**Crystals that contain germanium: transverse speed of sound, shear modulus and elastic constant C33**

The table lists 15 crystals that contain germanium with their transverse speed of sound, shear modulus and elastic constant C33. Every value comes from my MACE-MPA-0 calculations in MACE.

| crystal | structure | transverse speed of sound (km/s) | shear modulus (GPa) | C33 (GPa) |
|---|---|---|---|---|
| Si3Ge3N8 | R3 | 5.08 | 118.2 | 428.5 |
| MoSiGe | P4mm | 4.35 | 141.8 | 332.2 |
| BaSr2Ge3O9 | P4/mmm | 4.22 | 112.4 | 258.1 |
| Si3Ge | R-3m | 3.85 | 46.0 | 163.9 |
| MgCdGe2O6 | R3 | 3.56 | 72.8 | 237.9 |
| CaSiGe | R3m | 3.45 | 40.8 | 146.4 |
| Ni6Si2Ge | P-62m | 3.11 | 75.8 | 209.4 |
| HfGeO4 | R-3m | 3.04 | 79.7 | 246.8 |
| TiNiGe | P4/nmm | 2.73 | 52.3 | 188.8 |
| LaNbSiGeO8 | I-4m2 | 2.71 | 36.6 | 440.0 |
| HfGeN2 | P4/mmm | 2.30 | 51.6 | 255.9 |
| Hf4NiPt3Ge4 | R3m | 2.17 | 56.7 | 263.0 |
| Ni6SiGeSn | P-6 | 2.08 | 35.7 | 142.7 |
| In2CdGeAs4 | I-42m | 1.95 | 20.1 | 62.5 |
| In2CdGeBi4 | I-42m | 1.07 | 7.9 | 35.7 |

As far as I can see, transverse speed of sound and shear modulus tend to rise together here. One case that goes against this is Si3Ge and HfGeO4: Si3Ge has the higher transverse speed of sound of the two (3.85 km/s against 3.04 km/s), yet its shear modulus of 46.0 GPa is lower than the 79.7 GPa of HfGeO4. CaSiGe and Hf4NiPt3Ge4 likewise do not fit. Although the transverse speed of sound of CaSiGe is higher (3.45 km/s versus 2.17 km/s), CaSiGe has a shear modulus of 40.8 GPa, which is lower than the 56.7 GPa I got for Hf4NiPt3Ge4. If I take only the 3 crystals that contain cadmium, the transverse speed of sound averages 2.19 km/s. The others average 3.26 km/s.